**Defect formation energy and outward shift of the neighbours for a set of zinc vacancies**

Using UPET with PET-OMAD-S, we calculated the defect formation energy and outward shift of the neighbours of 9 zinc vacancies. The results are tabulated here.

| crystal | crystal structure | defect | defect formation energy (eV) | mean outward shift of neighbours (Å) |
|---|---|---|---|---|
| LiZn | CsCl type | Zn vacancy, cell of 31 atoms | 0.576 | -0.12 |
| CaZn2Sb2 | P-3m1 | Zn vacancy, cell of 29 atoms | 1.067 | -0.12 |
| ZnAu | NiAs type | Zn vacancy, cell of 31 atoms | 0.823 | -0.06 |
| Zn6Te5Se | P31m | Zn vacancy (site 3 of 3), cell of 35 atoms | 2.127 | -0.18 |
| ZnPd | R-3m | Zn vacancy, cell of 31 atoms | 0.635 | -0.04 |
| Zn6TeSeS4 | P3m1 | Zn vacancy (site 3 of 6), cell of 35 atoms | 2.955 | -0.16 |
| ZnCu3 | P-6m2 | Zn vacancy, cell of 35 atoms | 0.884 | -0.04 |
| KZnBi | P4/nmm | Zn vacancy, cell of 23 atoms | 0.768 | -0.03 |
| CaZn2P2 | C2/m | Zn vacancy, +1.5% biaxial strain in the (10-10) plane, cell of 29 atoms | 2.261 | 0.02 |

Across these crystals, defect formation energy does not follow outward shift of the neighbours in any evident way. The largest outward shift of the neighbours in the table belongs to the Zn vacancy in CaZn2P2 (0.02 Å), the smallest to the Zn vacancy in Zn6Te5Se (-0.18 Å). Only neutral defects are treated, and each energy refers to exchange of atoms with the pure elements.